Point defects in crystals that contain phosphorus: calculated defect formation energy and maximum gap near the Fermi level

For 8 point defects in crystals that contain phosphorus, we calculated the defect formation energy and maximum gap near the Fermi level with PBEsol, using VASP 6.6.1, and the results are collected in the table below.

```
crystal	crystal structure	defect	defect formation energy (eV)	max. gap near the Fermi level (eV)
GaP	zinc blende	P interstitial, cell of 33 atoms	4.69	0.8
AlGaAsP	R3m	As-on-Al antisite, cell of 28 atoms	2.52	0.8
Al4Ga2As3P3	Pm	Ga-on-Al antisite (site 1 of 4), cell of 24 atoms	0.32	1.2
Al3InAs3P	Amm2	P-on-Al antisite (next to 4 As), cell of 32 atoms	2.55	0.3
InP	zinc blende	P-on-In antisite, cell of 32 atoms	2.68	0.4
Ga2In2AsP3	Pmm2	As-on-P antisite (site 2 of 2), cell of 32 atoms	0.14	0.5
Al2AsP	Cm	Al vacancy (site 2 of 6), cell of 47 atoms	4.28	1.0
Al4GaP5	Cm	Cu interstitial, cell of 31 atoms	1.62	1.3
```

The values of the maximum gap near the Fermi level span from 0.3 eV, found for the P-on-Al antisite in Al3InAs3P, to 1.3 eV, found for the Cu interstitial in Al4GaP5. Within this table, the defect formation energy and the maximum gap near the Fermi level show no clear relation to each other. With an almost equal defect formation energy, 2.52 eV for the As-on-Al antisite in AlGaAsP and 2.55 eV for the P-on-Al antisite in Al3InAs3P, the two crystals still differ clearly in their maximum gap near the Fermi level: 0.8 eV against 0.3 eV. The 3 crystals that contain indium have a mean maximum gap near the Fermi level of 0.4 eV, while the others average 1.0 eV.

The defect energies are for neutral defects, where atoms are exchanged with the pure elements.